Worked example: density, Fermi velocity and mean nearest-neighbour distance of crystals of space group R-3m

Here we look at 8 crystals of space group R-3m. Their density, Fermi velocity and mean nearest-neighbour distance, given in the table, come from calculations with PBE carried out in GPAW 26.7.0. Only the mean atomic mass does not stem from the calculations, since the formula already determines it.

| crystal | mean atomic mass (u) | density (g/cm³) | mean Fermi velocity (×10⁵ m/s) | mean nearest-neighbour distance (Å) |
|---|---|---|---|---|
| AgAu | 152.4 | 14.1 | 13.4 | 2.93 |
| LuY | 131.9 | 7.1 | 3.0 | 3.51 |
| TiTa | 114.4 | 10.5 | 4.0 | 2.94 |
| LiAu | 102.0 | 10.4 | 10.0 | 2.75 |
| In2SN | 68.9 | 6.6 | 9.2 | 2.52 |
| ZrAl | 59.1 | 4.9 | 4.0 | 3.02 |
| Zr2CN | 52.1 | 6.9 | 8.0 | 2.32 |
| NbAlC2 | 36.0 | 5.7 | 6.8 | 2.19 |

As a rule, though not without exceptions, a higher density goes together with a higher mean atomic mass in this table. A case that runs against it is TiTa, whose density of 10.5 g/cm³ exceeds the 7.1 g/cm³ of LuY, while its mean atomic mass of 114.4 u is lower than the value for LuY, 131.9 u. Why is LuY less dense than TiTa when its atoms are heavier? The answer is the room those atoms take up. With a volume per atom of 30.7 Å³, against 18.1 Å³ for TiTa, the denominator in mean atomic mass over volume per atom grows by more than the numerator, and the density of LuY comes out lower. Of all the crystals in the table, AgAu has the highest density, 14.1 g/cm³, and ZrAl the lowest, 4.9 g/cm³.

Volumes calculated with PBE are usually slightly larger than measured, which makes the densities slightly too low.